## Results for crystals of space group Cm that contain phosphorus: formation energy, bulk modulus, density and mean nearest-neighbour distance

Listed in the table are the formation energy, bulk modulus, density and mean nearest-neighbour distance of 18 crystals of space group Cm that contain phosphorus, computed with PET-MAD-S 1.6+D3(BJ) using the UPET 0.3.1 code.

\begin{tabular}{lrrrr}
\hline
crystal & formation energy (eV/atom) & bulk modulus (GPa) & density (g/cm³) & mean nearest-neighbour distance (Å) \\
\hline
Al6Ga2P7N & -0.66 & 92.17 & 2.94 & 2.22 \\
InB5PN5 & -0.95 & 74.70 & 2.95 & 1.54 \\
Al2GaB3P6 & -0.28 & 103.04 & 3.03 & 2.07 \\
Al6SbAsP4 & -0.58 & 72.53 & 3.05 & 2.39 \\
Al5InAs2P4 & -0.60 & 75.93 & 3.32 & 2.39 \\
AlGa2B3P6 & -0.27 & 108.83 & 3.42 & 2.07 \\
Al2B3As2P3 & -0.25 & 107.04 & 3.56 & 2.08 \\
Al6Sb3AsP2 & -0.37 & 62.96 & 3.70 & 2.46 \\
Al6Sb3As2P & -0.37 & 61.28 & 3.87 & 2.48 \\
Al2B3As3P2 & -0.20 & 104.14 & 3.93 & 2.10 \\
As4P3Br3 & -0.12 & 19.88 & 4.04 & 2.49 \\
Cd2SbPS6 & -0.48 & 30.65 & 4.09 & 2.29 \\
AlGa3P2N2 & -0.52 & 121.07 & 4.48 & 2.04 \\
AlGa4Sb3AsP & -0.30 & 59.87 & 5.09 & 2.49 \\
In6SbAsP4 & -0.32 & 60.90 & 5.15 & 2.57 \\
In3SbAsP & -0.29 & 55.50 & 5.46 & 2.61 \\
GaIn5Sb4P2 & -0.22 & 51.05 & 5.47 & 2.61 \\
GaIn4Sb4P & -0.21 & 48.79 & 5.58 & 2.64 \\
\hline
\end{tabular}

The bulk modulus ranges from 19.88 GPa for As4P3Br3 up to 121.07 GPa for AlGa3P2N2. The bulk modulus runs against the mean nearest-neighbour distance here. In most pairs of crystals, the one with the larger mean nearest-neighbour distance has the lower bulk modulus. In6SbAsP4 and Cd2SbPS6 are an example that does not fit. Although the mean nearest-neighbour distance of In6SbAsP4 is larger (2.57 Å, versus 2.29 Å for Cd2SbPS6), its bulk modulus is higher (60.90 GPa, versus 30.65 GPa). The mean nearest-neighbour distance of Al6Sb3As2P, 2.48 Å, is close to the 2.49 Å of As4P3Br3, but the two crystals are clearly apart in bulk modulus, with 61.28 GPa and 19.88 GPa. The 11 crystals that contain aluminium have a mean bulk modulus of 88.08 GPa, while the rest average 48.78 GPa. Whether all of these crystals can be made is not something these calculations can answer. Some of them exist only on paper.